### Calculated lattice parameter a and basal-plane lattice thermal conductivity at 300 K of crystals of space group R3m

We consider 7 crystals of space group R3m. Their lattice parameter a and basal-plane lattice thermal conductivity at 300 K, given in the table, are results of PET-OMAD-S+D3(BJ) calculations carried out in UPET. The mean atomic mass requires no calculation of the kind described above, since it is fixed by the formula.

| crystal | a (Å) | mean atomic mass (u) | basal-plane lattice thermal conductivity at 300 K (W/(m K)) |
|---|---|---|---|
| Ga3AlN4 | 3.142 | 37 | 143.7 |
| Sc2AlIn2N5 | 3.145 | 42 | 10.0 |
| GeSiC2 | 3.147 | 31 | 223.5 |
| ScGaIn2N4 | 3.170 | 50 | 6.2 |
| Sc2GaIn2N5 | 3.174 | 46 | 7.6 |
| AlInO3 | 3.231 | 38 | 32.4 |
| AlGa3P4 | 3.816 | 45 | 54.1 |

A general tendency may be observed here: the higher the mean atomic mass, the lower, as a rule, the basal-plane lattice thermal conductivity at 300 K. The tendency does not hold in every case. Compare AlGa3P4 and Sc2AlIn2N5: the former has the higher mean atomic mass (45 u against 42 u), but its basal-plane lattice thermal conductivity at 300 K is higher (54.1 W/(m K) against 10.0 W/(m K)). Grouping the table, we obtain a mean basal-plane lattice thermal conductivity at 300 K of 14.0 W/(m K) for the 4 crystals that contain indium and of 140.4 W/(m K) for all others. The highest basal-plane lattice thermal conductivity at 300 K in the table belongs to GeSiC2 (223.5 W/(m K)), the lowest to ScGaIn2N4 (6.2 W/(m K)).